The densities of states near the Fermi level tabulated here were calculated for 10 crystals of space group Pnma. The calculations used WC and were run in SIESTA. Each structure had already been relaxed with PBEsol, and these calculations were performed on the resulting geometries. The column for mean atomic mass follows from each formula alone and is independent of the calculations.

| crystal | DOS within 0.2 eV of the Fermi level (states/eV per atom) | mean atomic mass (u) |
|---|---|---|
| PtSi | 0.23 | 111.6 |
| AlAu | 0.23 | 112.0 |
| PdSi | 0.24 | 67.3 |
| NiSi | 0.24 | 43.4 |
| TiSi | 0.30 | 38.0 |
| NiGe | 0.30 | 65.7 |
| PdB | 0.38 | 58.6 |
| NbP | 0.39 | 61.9 |
| NiB | 0.41 | 34.8 |
| TiB | 0.49 | 29.3 |

Crystals with a higher density of states near the Fermi level tend, on the whole, to have a lower mean atomic mass. One departure from the trend involves NbP and TiSi. The density of states near the Fermi level is 0.39 states/eV per atom for NbP and 0.30 states/eV per atom for TiSi, whereas the mean atomic mass is 61.9 u and 38.0 u respectively, so the mean atomic mass of NbP is higher despite its higher density of states near the Fermi level. The 3 crystals that contain boron have a mean density of states near the Fermi level of 0.43 states/eV per atom, against 0.28 states/eV per atom for the rest.